**Calculated ionisation energy, minimum direct gap and electron affinity for films with (110) faces**

This entry collects ionisation energy, minimum direct gap and electron affinity of 8 films with (110) faces. We calculated everything with LAK, using VASP 6.6.1. The crystal structures were relaxed beforehand with r2SCAN.

```
crystal       crystal structure    film  ionisation energy (eV)  minimum direct gap (eV)  electron affinity (eV)
SnSeS(110)                 Imma  10.6 Å                     6.1                    1.046                     5.0
HfSnS4(110)                Imma  10.3 Å                     6.5                    1.618                     4.9
BeSiAs2(110)              I-42d   7.5 Å                     5.5                    1.383                     4.6
TaAlO4(110)              I4_1md   9.2 Å                     8.4                    3.749                     4.6
ZnS(110)            zinc blende  11.6 Å                     6.5                    3.251                     3.2
SrSe(110)             rock salt  13.2 Å                     4.4                    2.389                     2.0
Li4HN(110)               I4_1/a   5.1 Å                     3.4                    1.826                     1.6
LiCl(110)             rock salt  19.7 Å                     7.1                    5.827                     1.3
```

In most cases the crystal with the larger minimum direct gap has the smaller electron affinity. Compare TaAlO4(110) with Li4HN(110): minimum direct gap is 3.749 eV and 1.826 eV, electron affinity is 4.6 eV and 1.6 eV. So TaAlO4(110) has the larger minimum direct gap but the larger electron affinity. The minimum direct gap runs from 1.046 eV for SnSeS(110) up to 5.827 eV for LiCl(110).